Table of surface energy, density of states near the Fermi level and work function for films with (100) faces that contain silicon

The table lists surface energy, density of states near the Fermi level and work function for 10 films with (100) faces that contain silicon, calculated with r2SCAN in the unnamed plane-wave code.

| crystal | crystal structure | film | surface energy (J/m²) | DOS within 0.2 eV of the Fermi level (states/eV per atom) | work function (eV) |
|---|---|---|---|---|---|
| BaSi(100) | Cmcm | 4.9 Å | 0.732 | 1.11 | 2.347 |
| Ru2Si(100) | Pnma | 5.2 Å | 2.516 | 0.94 | 4.348 |
| Zr2WSi2(100) | P4/mbm | 6.7 Å | 2.664 | 0.87 | 3.879 |
| Y2AlSi2(100) | Immm | 12.2 Å | 1.486 | 0.54 | 3.572 |
| HfCoNiSi2(100) | I-4m2 | 3.7 Å | 2.313 | 0.54 | 4.437 |
| ZrTiSi2(100) | P2_1/m | 10.3 Å | 1.858 | 0.52 | 3.528 |
| ZrSi(100) | Pnma | 10.4 Å | 2.453 | 0.50 | 2.579 |
| HfTiSi3Ge(100) | C2 | 8.6 Å | 1.641 | 0.39 | 4.088 |
| NbSiAs(100) | P4/nmm | 10.4 Å | 1.970 | 0.37 | 4.475 |
| Si2Ge3C(100) | Imm2 | 5.5 Å | 1.300 | 0.34 | 5.089 |

- Surface energy spans from 0.732 J/m² for BaSi(100) to 2.664 J/m² for Zr2WSi2(100).
- No clear relation between surface energy and density of states near the Fermi level shows in this table.
- Crystals that contain zirconium (3 of them) average 2.325 J/m² in surface energy. The others average 1.708 J/m².